**Volume per atom and density of crystals of space group P3m1 that contain selenium**

For this table we took 12 crystals of space group P3m1 that contain selenium and ran PET-OMat-S+D3(BJ) calculations in UPET to get their volume per atom and density. The mean atomic mass column came from the formulas, not from the calculations. Whether each of these crystals can be made was not something these calculations could answer, and some of them exist only on paper.

| crystal | mean atomic mass (u) | volume per atom (Å³) | density (g/cm³) |
|---|---|---|---|
| Bi5SbSe6 | 137 | 28.8 | 7.89 |
| WMoTe2Se2 | 115 | 21.9 | 8.74 |
| W4Se5S3 | 102 | 19.0 | 8.92 |
| Cd4TeSe3 | 102 | 30.2 | 5.60 |
| In8Te2Se3S3 | 94 | 29.5 | 5.31 |
| Sn3Se5S | 87 | 25.1 | 5.76 |
| HfSnSe2S2 | 87 | 23.7 | 6.07 |
| ZrHfSe2S2 | 82 | 23.1 | 5.90 |
| WMo3Se5S3 | 80 | 18.9 | 7.04 |
| MgCdSe2 | 74 | 27.3 | 4.49 |
| ZrSnSe2S2 | 72 | 23.8 | 5.03 |
| TiSnSe2S2 | 65 | 22.2 | 4.85 |

For density, the range ran from 4.49 g/cm³ for MgCdSe2 up to 8.92 g/cm³ for W4Se5S3. There was a rough trend: a higher mean atomic mass tended to come with a higher density. Cd4TeSe3 and WMo3Se5S3 were among the cases that broke the trend. With 102 u, Cd4TeSe3 had a mean atomic mass that was higher than the 80 u of WMo3Se5S3, and still its density of 5.60 g/cm³ was lower than the 7.04 g/cm³ of WMo3Se5S3. Even with heavier atoms, Cd4TeSe3 ended up less dense than WMo3Se5S3, since its volume per atom was 30.2 Å³ and that of WMo3Se5S3 was only 18.9 Å³. Likewise, when we put In8Te2Se3S3 next to ZrHfSe2S2, In8Te2Se3S3 had the higher mean atomic mass at 94 u compared with 82 u, but for density it was the other way round from what the trend suggested, with 5.31 g/cm³ for In8Te2Se3S3 being lower than 5.90 g/cm³ for ZrHfSe2S2. Although In8Te2Se3S3 had the heavier atoms, it was the less dense of the two. Its volume per atom was 29.5 Å³, while that of ZrHfSe2S2 was 23.1 Å³, and that accounted for the difference. Going down the group in the series TiSnSe2S2 4.85 g/cm³, ZrSnSe2S2 5.03 g/cm³, HfSnSe2S2 6.07 g/cm³, the density rose at every step.